For 12 crystals that contain rubidium, the band gap and effective hole mass were computed with r2SCAN using VASP, and the results are given in the table. Structural relaxation preceded the calculations and was carried out with PBEsol. No calculation is involved in the mean atomic mass, which is obtained from the formula of each crystal.

```
crystal     structure  band gap (eV)  hole mass (mₑ)  mean atomic mass (u)
CsRbPb2Br6     P4/mmm            1.9           0.163                   111
Rb2LiBiCl6     P4/mmm            1.9           0.254                    60
RbLuTe2          R-3m            1.6           0.323                   129
Rb2LuAgI6       Fm-3m            2.7           0.497                   122
Rb3Sb2Cl9        P321            2.5           0.778                    58
RbH         rock salt            3.3           0.928                    43
RbKMnF4          I4mm            2.4           1.232                    36
CsRbK2Se6          Cm            1.0           1.517                    77
Rb2KBiF6        Fm-3m            5.3           2.025                    53
RbHO           P2_1/m            3.9           2.027                    34
Rb4HCl3        P4/mmm            3.8           2.071                    56
RbNaTiO3         C2/c            4.1           2.401                    34
```

The largest band gap belongs to Rb2KBiF6 (5.3 eV), the smallest to CsRbK2Se6 (1.0 eV). Crystals with a higher mean atomic mass generally have a smaller band gap. Against this tendency, the band gap of Rb2LuAgI6 is larger than that of Rb2LiBiCl6, 2.7 eV as opposed to 1.9 eV, even though Rb2LuAgI6 has the higher mean atomic mass of the two (122 u as opposed to 60 u).